**Crystals of space group P4/mmm: volume per atom, formation energy and effective hole mass**

This data set holds 9 crystals of space group P4/mmm with their volume per atom, formation energy and effective hole mass, all calculated with PBE using GPAW.

\begin{tabular}{lrrr}
\hline
crystal & volume per atom (Å³) & formation energy (eV/atom) & hole mass (mₑ) \\
\hline
CdPbF4 & 15.64 & -2.24 & 2.36 \\
BaCa2Sn3O9 & 13.73 & -2.10 & 1.50 \\
Ba2TiPbO6 & 14.60 & -2.34 & 1.26 \\
SrSc2HfO6 & 12.79 & -2.83 & 1.03 \\
NaAgCl2 & 22.39 & -1.16 & 0.73 \\
ScHF2 & 15.93 & -2.71 & 0.67 \\
LiAgCl2 & 20.45 & -1.12 & 0.66 \\
K2SrSnCl6 & 35.70 & -1.81 & 0.22 \\
RbSnIBr2 & 43.14 & -1.19 & 0.05 \\
\hline
\end{tabular}

- In most pairs of crystals, the one with the larger volume per atom had the smaller effective hole mass.
- An example that did not follow was CdPbF4 against SrSc2HfO6. The volume per atom was 15.64 Å³ for CdPbF4 and 12.79 Å³ for SrSc2HfO6, yet the effective hole mass of CdPbF4 (2.36 mₑ) was larger than that of SrSc2HfO6 (1.03 mₑ).
- CdPbF4 and ScHF2 showed that a similar volume per atom (15.64 Å³ against 15.93 Å³) need not mean a similar effective hole mass: they had 2.36 mₑ and 0.67 mₑ.